Films that contain cobalt: work function and density of states near the Fermi level

The table below gives calculated work function and density of states near the Fermi level for 12 films that contain cobalt, obtained with PBE as implemented in VASP. All structures were relaxed with PBEsol in an earlier step, and were not relaxed again for these calculations.

```
crystal           crystal structure                     film  work function (eV)  DOS within 0.2 eV of the Fermi level (states/eV per atom)
Hf3Co2Ge3(001)                 Cmcm                   19.7 Å               4.444                                                       0.71
CoCuSi2(010)                 Pmc2_1                   16.9 Å               3.983                                                       0.43
FeCo2(001)                   I4/mmm                   21.3 Å               4.563                                                       1.01
CoW2Mo2(100)                      –  13 Å, Co at the surface               4.829                                                       0.85
CoCuSn2(10-10)                P-3m1                   13.8 Å               4.196                                                       0.69
Sc3CoC4(010)                   Immm                    4.3 Å               4.174                                                       0.56
CoCu2(100)                     C2/m                   18.4 Å               4.882                                                       0.94
Co2AsI(11-20)                 P-6m2                   10.8 Å               4.505                                                       1.02
Co2NiSiGe(11-20)               P3m1                    7.6 Å               4.787                                                       1.00
TiCoNiSi2(100)                I-4m2                    5.4 Å               4.571                                                       1.17
LaAl4Co(001)                   Pmma                   20.8 Å               3.129                                                       0.34
Al2CoNi(110)                 P4/mmm                    4.0 Å               4.716                                                       0.81
```

There is a broad tendency for a higher density of states near the Fermi level to go with a larger work function. One counter-example is Co2AsI(11-20), whose density of states near the Fermi level of 1.02 states/eV per atom is higher than the 0.85 states/eV per atom of CoW2Mo2(100). Even so, its work function is smaller, at 4.505 eV compared with 4.829 eV. Across the set, work function ranges from 3.129 eV for LaAl4Co(001) to 4.882 eV for CoCu2(100).